### Iron-doped crystals that contain oxygen: distance to the site's neighbours and maximum atomic spin moment

Using the unnamed code, the distance to the site's neighbours and maximum atomic spin moment were calculated at the r2SCAN level for 16 iron-doped crystals that contain oxygen, and the values are summarised in the following table.

```
crystal     crystal structure                      defect  mean distance to neighbours (Å)  max. spin moment of an atom (μB)
SrCuO2                 P4/mmm  Fe-doped, cell of 32 atoms                             1.89                              2.92
Ga2O3                    C2/m  Fe-doped, cell of 40 atoms                             2.03                              4.05
Li2MgMn3O8               R-3m  Fe-doped, cell of 28 atoms                             1.94                              3.17
Ba2IrO4                I4/mmm  Fe-doped, cell of 35 atoms                             2.04                              3.91
BaRu2O6                 P-31m  Fe-doped, cell of 27 atoms                             1.85                              2.25
Al2CuO4                spinel  Fe-doped, cell of 28 atoms                             1.90                              3.89
MgCu2O3                  Pmmn  Fe-doped, cell of 48 atoms                             2.05                              3.95
CaV2O5                   Pmmn  Fe-doped, cell of 32 atoms                             1.77                              3.74
LiO                  P6_3/mmc  Fe-doped, cell of 72 atoms                             2.03                              3.38
Y2Si2O7                  C2/m  Fe-doped, cell of 33 atoms                             1.77                              3.05
BaLa2PdO5              P4/mbm  Fe-doped, cell of 36 atoms                             1.96                              3.44
AlCuO2               P6_3/mmc  Fe-doped, cell of 32 atoms                             1.87                              2.80
WO3                    P4/ncc  Fe-doped, cell of 32 atoms                             1.81                              1.95
MnNi3O4                  P2/m  Fe-doped, cell of 32 atoms                             2.12                              4.08
In2O3                    R-3c  Fe-doped, cell of 40 atoms                             2.09                              4.04
LiNbO3                    R3c  Fe-doped, cell of 40 atoms                             2.11                              3.54
```

Crystals with a larger distance to the site's neighbours generally have a larger maximum atomic spin moment as well. Fe-doped SrCuO2 and Fe-doped CaV2O5 depart from this pattern: with 1.89 Å against 1.77 Å, Fe-doped SrCuO2 has the larger distance to the site's neighbours, yet its maximum atomic spin moment of 2.92 μB is smaller than the 3.74 μB found for Fe-doped CaV2O5. With distances to the site's neighbours of 1.89 Å and 1.90 Å, Fe-doped SrCuO2 and Fe-doped Al2CuO4 are nearly matched, but the maximum atomic spin moment of Fe-doped SrCuO2 is 2.92 μB and that of Fe-doped Al2CuO4 is 3.89 μB.